# The Debye temperature and longitudinal speed of sound of crystals that contain molybdenum

For 13 crystals that contain molybdenum, the Debye temperature and longitudinal speed of sound come from calculations with PBEsol in VASP. The table collects them.

```
crystal	elastic Debye temperature (K)	longitudinal speed of sound (km/s)
MoB2 (P6_3/mmc)	890.2	9.31
MoSiC2 (P6_3mc)	645.1	8.21
Ta2MoN3 (R32)	611.2	7.02
WMoSiC (P3m1)	568.7	6.92
MnAl2Mo3 (P4mm)	490.8	6.59
AlMo (Cmmm)	475.8	6.66
VMo3 (Immm)	469.6	6.59
Co2WMo (Cmmm)	457.4	6.02
NbMo2 (CdI2 type)	430.4	6.27
WMo (CsCl type)	413.3	5.76
AlOs2Mo (Heusler)	396.1	5.62
AlCu2Mo3 (P4/mmm)	356.4	5.71
Ti3Cu2Mo (P-3m1)	331.9	5.48
```

Of all crystals in the table, MoB2 has the highest longitudinal speed of sound and Ti3Cu2Mo the lowest. In general, a higher longitudinal speed of sound goes with a higher Debye temperature. Compare AlMo with MnAl2Mo3. The longitudinal speed of sound is 6.66 km/s for AlMo and 6.59 km/s for MnAl2Mo3. The Debye temperature is 475.8 K for AlMo and 490.8 K for MnAl2Mo3, so it is lower for the crystal with the higher longitudinal speed of sound.